Outward shift of the neighbours and defect formation energy of point defects in crystals that contain titanium

So what's in the table: 16 point defects in crystals that contain titanium, with outward shift of the neighbours and defect formation energy for each, worked out using r2SCAN in VASP 6.6.1.

```
crystal     crystal structure                                                                   defect  mean outward shift of neighbours (Å)  defect formation energy (eV)
TiWMoC2                   R3m                       C vacancy (next to 3 Mo and 3 W), cell of 34 atoms                                −0.056                         −0.85
Ti2Ag2SiGe             Pmn2_1  Si-on-Ag antisite (next to 2 Ag, 3 Ge, 1 Si and 6 Ti), cell of 24 atoms                                −0.053                          0.25
TiSi2                    Cmcm                               Si vacancy (8-fold site), cell of 29 atoms                                −0.016                          1.27
TiAl6Mo                  C2/m        Mo-on-Al antisite (next to 8 Al, 2 Mo and 2 Ti), cell of 24 atoms                                −0.002                          1.46
TiPd5Si                P4/mmm                       Ti-on-Pd antisite (12-fold site), cell of 28 atoms                                 0.006                          1.16
TiAl2                    Pmmn                                      Al-on-Ti antisite, cell of 24 atoms                                 0.010                         −0.48
TiPtSi                   Pnma                                      Si-on-Ti antisite, cell of 24 atoms                                 0.011                          4.15
Ti4AlGeC2               P-6m2                        Al-on-Ti antisite (site 1 of 2), cell of 32 atoms                                 0.022                          1.84
HfTi3N4                  R-3m                               N vacancy (next to 6 Ti), cell of 31 atoms                                 0.072                          3.12
Ti3Ir                   Pm-3n                                      Ti-on-Ir antisite, cell of 32 atoms                                 0.074                          0.78
Ti3CrN4                P4/mmm                                             Cr vacancy, cell of 31 atoms                                 0.075                          0.72
Zr2HfTiN4                Pmm2                               Zr vacancy (site 1 of 2), cell of 31 atoms                                 0.082                          4.72
ZrTiCN                    R3m                                              C vacancy, cell of 27 atoms                                 0.110                          1.53
MgTiAl2O6               P-3m1                                             Mg vacancy, cell of 39 atoms                                 0.164                         10.17
Ti3NbO8                  Cmmm                               Ti vacancy (site 1 of 2), cell of 23 atoms                                 0.172                         10.58
BaTiO3                     Pm                                             Ti vacancy, cell of 29 atoms                                 0.201                         15.51
```

There's a general trend here: the larger the outward shift of the neighbours, the higher the defect formation energy, more or less. It doesn't hold for the Cr vacancy in Ti3CrN4 compared with the Mo-on-Al antisite in TiAl6Mo. Its outward shift of the neighbours is larger (0.075 Å against −0.002 Å), yet its defect formation energy, at 0.72 eV, is lower than that of the Mo-on-Al antisite in TiAl6Mo, at 1.46 eV. Likewise, for the Al-on-Ti antisite in TiAl2 and the Si vacancy in TiSi2 the outward shift of the neighbours is larger for the Al-on-Ti antisite in TiAl2 (0.010 Å vs. −0.016 Å), while the defect formation energy of the Al-on-Ti antisite in TiAl2 is lower, −0.48 eV against 1.27 eV. The Ti vacancy in BaTiO3 has the highest defect formation energy here, 15.51 eV. At the other end is the C vacancy in TiWMoC2, with −0.85 eV. Of the crystals listed, 3 contain oxygen. Their defect formation energy averages 12.09 eV, against 1.51 eV for the remaining ones.

We treat the defects as neutral, with energies for atoms exchanged with the pure elements.